# Calculated band gaps of crystals of three elements

For 18 crystals of three elements, the band gaps were calculated with HSE06 in VASP 6.6.1. The values are collected in the following table. Structural relaxation preceded these calculations and was performed with PBEsol. The mean atomic mass in the table is not a calculated result but follows directly from the chemical formula.

\begin{tabular}{lrrr}
\hline
crystal & structure & band gap (eV) & mean atomic mass (u) \\
\hline
Ti3FeS6 & R-3 & 0.00 & 39.18 \\
HfSiTe & P4/nmm & 0.00 & 111.39 \\
LiMgAs & P4/nmm & 0.00 & 35.39 \\
InAsS2 & P-6m2 & 0.00 & 63.47 \\
Ga2PN & Pmn2\_1 & 0.33 & 46.11 \\
Ge2Bi2Te5 & Cm & 0.44 & 133.47 \\
Cu2SnS3 & Cc & 0.58 & 57.00 \\
Pb3Se2S & Immm & 0.72 & 135.27 \\
In5AsP4 & I-4 & 1.25 & 77.29 \\
AlCuS2 & P6\_3/mmc & 2.42 & 38.66 \\
GeSnO3 & cubic perovskite & 3.03 & 47.87 \\
K4PbO4 & P-1 & 3.27 & 47.51 \\
MgZnS2 & P-4m2 & 3.87 & 38.45 \\
Ca2FeH6 & Fm-3m & 3.93 & 15.78 \\
ScAl5N6 & C2/m & 3.99 & 21.99 \\
Hf3SiO8 & Immm & 4.41 & 57.63 \\
ZrHfO4 & Cmmm & 5.33 & 55.62 \\
LuYO3 & R32 & 6.03 & 62.37 \\
\hline
\end{tabular}

The values in the table reveal no clear connection between band gap and mean atomic mass. A mean band gap of 4.41 eV is found for the 5 crystals that contain oxygen, compared with 1.35 eV for the rest.